Point defects in crystals that contain silver: substitution energy and distance to the site's neighbours

For 14 point defects in crystals that contain silver, the substitution energy and distance to the site's neighbours were computed at the PBEsol level in VASP and are listed here.

| crystal | crystal structure | defect | substitution energy (eV) | mean distance to neighbours (Å) |
|---|---|---|---|---|
| SrAg4BiSb | R3m | Cd-doped, cell of 28 atoms | 0.2 | 3.1459 |
| K2AgBiSb2 | P-4m2 | Pb-doped, cell of 24 atoms | 0.0 | 3.0051 |
| Mg2Cd3Ag3 | P-6m2 | Au-doped, cell of 24 atoms | -0.7 | 2.9238 |
| Li3Ag | P6_3/mmc | Mg-doped, cell of 24 atoms | -0.2 | 2.8882 |
| Al3Ag | C2/m | Cd-doped, cell of 36 atoms | 0.4 | 2.8840 |
| NiCuAgSn | F-43m | Bi-doped, cell of 32 atoms | 1.0 | 2.7461 |
| InAgSe2 | R-3m | Zn-doped, cell of 28 atoms | 0.7 | 2.6810 |
| Li2AgP | P6_3/mmc | Zn-doped, cell of 24 atoms | 0.2 | 2.6524 |
| SrAgAs | P6_3/mmc | Mg-doped, cell of 24 atoms | 0.4 | 2.5832 |
| AlGaAg2Se4 | I-4 | Ge-doped, cell of 32 atoms | 1.5 | 2.5292 |
| Y2AgAuO4 | P-6m2 | Sn-doped, cell of 32 atoms | 6.1 | 2.2073 |
| Ag5Pb2O6 | P-31m | C-doped, cell of 26 atoms | 4.9 | 2.1544 |
| Nb4Ag2O11 | R3c | N-doped, cell of 34 atoms | 4.7 | 2.0502 |
| LiTa2AgO6 | R3 | Ti-doped, cell of 40 atoms | 1.3 | 1.9852 |

At the top of the range for substitution energy was Sn-doped Y2AgAuO4 with 6.1 eV. At the bottom was Au-doped Mg2Cd3Ag3 with -0.7 eV. The distance to the site's neighbours and the substitution energy mostly moved in opposite directions: where the distance to the site's neighbours was larger, the substitution energy was usually lower. An exception to this was found in Sn-doped Y2AgAuO4 compared with Ti-doped LiTa2AgO6: 2.2073 Å against 1.9852 Å for the distance to the site's neighbours, which is larger for Sn-doped Y2AgAuO4, but 6.1 eV against 1.3 eV for the substitution energy, which is higher for Sn-doped Y2AgAuO4. Cd-doped SrAg4BiSb and Mg-doped Li3Ag also went against the trend: Cd-doped SrAg4BiSb had the larger distance to the site's neighbours (3.1459 Å against 2.8882 Å), yet its substitution energy was higher than that of Mg-doped Li3Ag (0.2 eV against -0.2 eV). Averaged over the 4 crystals that contain oxygen, the substitution energy was 4.2 eV. For the remaining crystals the mean was 0.3 eV.

All defects were treated as neutral. Their energies refer to atoms exchanged with the pure elements.